We calculate the volume per atom and effective electron mass of 11 crystals that contain indium with PBE, running VASP, and collect the results in this table. The mean atomic mass column needs only the formula of each crystal, not a calculation.

```
crystal             volume per atom (Å³)  electron mass (mₑ)  mean atomic mass (u)
Al3In5N8 (P3m1)                    13.97                0.08                  47.9
Al2Ga3In3P8 (P3m1)                 22.88                0.12                  53.5
Ga5InN6 (R3)                       12.42                0.12                  45.6
ZnIn2SnO6 (R-3)                    12.94                0.17                  51.0
In3ICl2 (P-6m2)                    36.58                0.21                  90.4
ScZn3InO6 (R3m)                    12.92                0.22                  41.1
Sc2AlIn3N6 (P1)                    14.55                0.30                  45.4
Sc2GaIn2Sb5 (Imm2)                 35.24                0.51                  99.8
Sc3InO6 (Pc)                       11.89                0.58                  34.6
In4Te2SeS (Cm)                     31.09                0.76                 103.2
InAgW2O8 (I-4)                     12.84                0.78                  59.9
```

As a rule, though not without exceptions, the volume per atom is larger where the mean atomic mass is higher. Compare InAgW2O8 with Sc2AlIn3N6: InAgW2O8 has a higher mean atomic mass (59.9 u against 45.4 u), and still its volume per atom is smaller (12.84 Å³ against 14.55 Å³). The mean atomic mass of Ga5InN6 (45.6 u) is higher than that of ScZn3InO6 (41.1 u), and still the volume per atom of Ga5InN6, 12.42 Å³, is smaller than the 12.92 Å³ of ScZn3InO6. This pair also runs against the tendency. Sc3InO6 shows the smallest volume per atom (11.89 Å³), while In3ICl2 shows the largest (36.58 Å³). The mean volume per atom is 12.65 Å³ among the 4 crystals that contain oxygen and 23.82 Å³ among the others.